### Computed work function and density of states near the Fermi level for a set of films with (100) faces

For each of 19 films with (100) faces, the work function and density of states near the Fermi level were calculated using r2SCAN as implemented in VASP 6.6.1, and the results are collected in the following table. All calculations used structures that had been relaxed beforehand with PBEsol.

```
crystal           crystal structure                    film  work function (eV)  DOS within 0.2 eV of the Fermi level (states/eV per atom)
Sc2Ni2Sn(100)                P4/mbm                   7.0 Å                3.44                                                       0.63
HfTiSi2(100)                 Pmn2_1                   7.4 Å                3.76                                                       0.52
NbMo(100)                      P2/m                   6.5 Å                3.76                                                       1.07
PtPb4(100)                   P4/nbm                  13.4 Å                3.89                                                       0.50
Ta5NbC6(100)                   C2/m                  14.2 Å                4.06                                                       0.35
TiPt(100)                      Pmma                   6.9 Å                4.13                                                       1.09
HfTiSi3Ge(100)                   C2                   6.5 Å                4.15                                                       0.50
FeNi(100)                      Pmmn                   5.0 Å                4.16                                                       0.93
Ta5MoC6(100)                   C2/m                   9.4 Å                4.19                                                       0.27
YNi2Si2(100)                 I4/mmm                   3.9 Å                4.34                                                       0.66
YCuAgSi2(100)                     –  8 Å, Ag at the surface                4.39                                                       0.42
Ti2PtIrSi4(100)                   –  8 Å, Pt at the surface                4.47                                                       0.53
In2Ni3Au(100)                  I4mm                   7.8 Å                4.50                                                       0.68
ZrVP(100)                      Pnma                   6.6 Å                4.58                                                       0.66
Ca2CuCl2O2(100)              I4/mmm                   5.7 Å                4.71                                                       0.25
SiC(100)                       Ama2                   7.2 Å                4.71                                                       0.17
Al6Co2RhRu3(100)               P2/m                  12.4 Å                4.81                                                       0.60
CoNiSi4(100)                   Pmmn                   5.6 Å                5.00                                                       0.47
Ni3Mo(100)                     Pmmn                   8.4 Å                5.06                                                       0.83
```

The work function ranges from 3.44 eV for Sc2Ni2Sn(100) to 5.06 eV for Ni3Mo(100). For the crystals considered here, knowing the density of states near the Fermi level gives little indication of the work function.